## The Young's modulus and transverse speed of sound of crystals of four elements

With PET-MAD-S 1.6 in UPET 0.3.1, the Young's modulus and transverse speed of sound were calculated for 16 crystals of four elements, and the table collects the results.

```
crystal	Young's modulus (GPa)	transverse speed of sound (km/s)
Rb2K2Se3S3 (Cm)	22.08	1.671
ZnCd2HgSe4 (Cm)	46.04	1.674
Al2In3Sb4P (R3m)	60.47	2.171
CdCu2SiSe4 (I-4)	62.76	2.096
Zn5HgTe3S3 (P3m1)	64.12	2.101
NaHfCuN2 (P-4m2)	74.31	2.112
GaCuTeS (Cc)	76.63	2.344
Al6SbAs3N2 (P3m1)	81.25	2.805
Li4Zn4Sb3P (P-43m)	83.16	2.672
AlCuSeS (Pmm2)	83.30	2.739
Al4InSb2P3 (Cm)	87.30	3.034
Y3ScGa2N6 (Cm)	121.77	3.022
MgZn3Si4N8 (P1)	296.75	5.173
TiTaMoSi6 (P2)	335.38	4.647
Hf2NbVN4 (P-1)	339.70	3.541
Hf2TiCN2 (Pm)	392.55	3.841
```

No crystal in the table exceeds the Young's modulus of Hf2TiCN2 (392.55 GPa), and none falls below that of Rb2K2Se3S3 (22.08 GPa). Crystals with a higher Young's modulus tend to have a higher transverse speed of sound as well. A counterexample is Zn5HgTe3S3, whose Young's modulus of 64.12 GPa is higher than the 60.47 GPa of Al2In3Sb4P, while its transverse speed of sound, 2.101 km/s, is lower than the 2.171 km/s found for Al2In3Sb4P. The mean Young's modulus is 268.85 GPa for the 3 crystals that contain hafnium and 109.31 GPa for all others.